Computed mean nearest-neighbour distance, minimum optical phonon frequency, maximum zone-centre phonon frequency without LO shift and density for crystals of space group I-42m

I calculated the mean nearest-neighbour distance, minimum optical phonon frequency, maximum zone-centre phonon frequency without LO shift and density of 8 crystals of space group I-42m with MACE-MPA-0 in MACE 0.3.16, and the table below lists the results.

| crystal | mean nearest-neighbour distance (Å) | min. optical phonon at Γ (cm⁻¹) | max. phonon at Γ, no LO shift (cm⁻¹) | density (g/cm³) |
|---|---|---|---|---|
| V2CrO6 | 1.836 | 69.9 | 911 | 4.30 |
| ScAl2InO6 | 1.942 | -291.8 | 840 | 5.17 |
| SrZrAl2O6 | 1.999 | -240.1 | 731 | 5.22 |
| NaLaGe2O6 | 2.035 | -82.1 | 724 | 6.05 |
| LaGa2FeO6 | 2.039 | -204.3 | 721 | 6.30 |
| CaZn3O4 | 2.041 | 128.9 | 468 | 4.58 |
| BaRu2PbO6 | 2.155 | -59.1 | 539 | 8.12 |
| NaLaHf2O6 | 2.176 | -125.3 | 781 | 7.57 |

- Of all rows, BaRu2PbO6 shows the highest density, at 8.12 g/cm³. The lowest density belongs to V2CrO6, at 4.30 g/cm³.
- Where the density is higher, the mean nearest-neighbour distance is usually larger too. The rule is not strict.
- SrZrAl2O6 and CaZn3O4 do not fit the trend: density 5.22 g/cm³ against 4.58 g/cm³, yet mean nearest-neighbour distance 1.999 Å against 2.041 Å, so the mean nearest-neighbour distance of SrZrAl2O6 is smaller.
- Mean density: 6.64 g/cm³ over the 3 crystals that contain lanthanum, 5.48 g/cm³ over all others.

I have written imaginary phonon frequencies as negative values in the table. A structure with any of them is not stable in this form.